This table gives the mean nearest-neighbour distance and density of 12 crystals that contain boron, as obtained from PET-OMAD-S calculations carried out in UPET 0.3.1. Unlike the other columns, the mean atomic mass does not come from the calculations but simply from the formula.

```json
[
  {"crystal": "HfNbB4", "structure": "Pmmm", "mean nearest-neighbour distance (Å)": 2.01, "mean atomic mass (u)": 52.4, "density (g/cm³)": 9.280},
  {"crystal": "AlB3N4", "structure": "P3m1", "mean nearest-neighbour distance (Å)": 1.58, "mean atomic mass (u)": 14.4, "density (g/cm³)": 3.421},
  {"crystal": "WB", "structure": "I4_1/amd", "mean nearest-neighbour distance (Å)": 2.10, "mean atomic mass (u)": 97.3, "density (g/cm³)": 15.713},
  {"crystal": "Ti2AlB6", "structure": "R-3m", "mean nearest-neighbour distance (Å)": 1.93, "mean atomic mass (u)": 20.8, "density (g/cm³)": 4.121},
  {"crystal": "Al2BAs3", "structure": "Imm2", "mean nearest-neighbour distance (Å)": 2.21, "mean atomic mass (u)": 48.3, "density (g/cm³)": 4.106},
  {"crystal": "ScBN2", "structure": "P3m1", "mean nearest-neighbour distance (Å)": 1.69, "mean atomic mass (u)": 20.9, "density (g/cm³)": 3.490},
  {"crystal": "Al5BN6", "structure": "R3", "mean nearest-neighbour distance (Å)": 1.76, "mean atomic mass (u)": 19.1, "density (g/cm³)": 3.308},
  {"crystal": "Ga3BAs4", "structure": "R3m", "mean nearest-neighbour distance (Å)": 2.30, "mean atomic mass (u)": 65.0, "density (g/cm³)": 5.303},
  {"crystal": "B2SbP", "structure": "P-4m2", "mean nearest-neighbour distance (Å)": 2.06, "mean atomic mass (u)": 43.6, "density (g/cm³)": 5.036},
  {"crystal": "AlIn2BN4", "structure": "Pm", "mean nearest-neighbour distance (Å)": 1.79, "mean atomic mass (u)": 40.4, "density (g/cm³)": 5.726},
  {"crystal": "Sc6InB2Sb", "structure": "P4/mmm", "mean nearest-neighbour distance (Å)": 2.49, "mean atomic mass (u)": 52.8, "density (g/cm³)": 4.489},
  {"crystal": "AlB3Sb2P2", "structure": "Amm2", "mean nearest-neighbour distance (Å)": 2.12, "mean atomic mass (u)": 45.6, "density (g/cm³)": 4.575}
]
```

Looking down the table, one sees that the mean atomic mass mostly follows the mean nearest-neighbour distance: crystals with a larger mean nearest-neighbour distance usually have a higher mean atomic mass. The trend does not hold for Al2BAs3 and WB. Although Al2BAs3 has the larger mean nearest-neighbour distance of the two (2.21 Å against 2.10 Å), its mean atomic mass is lower than that of WB (48.3 u against 97.3 u). Of all entries, Sc6InB2Sb shows the largest mean nearest-neighbour distance, at 2.49 Å, while AlB3N4 shows the smallest mean nearest-neighbour distance, at 1.58 Å. The mean nearest-neighbour distance hardly distinguishes WB (2.10 Å) from AlB3Sb2P2 (2.12 Å), but the mean atomic mass does: 97.3 u against 45.6 u. It should be kept in mind that such calculations cannot tell whether every one of these crystals can actually be made. Some are known only on paper.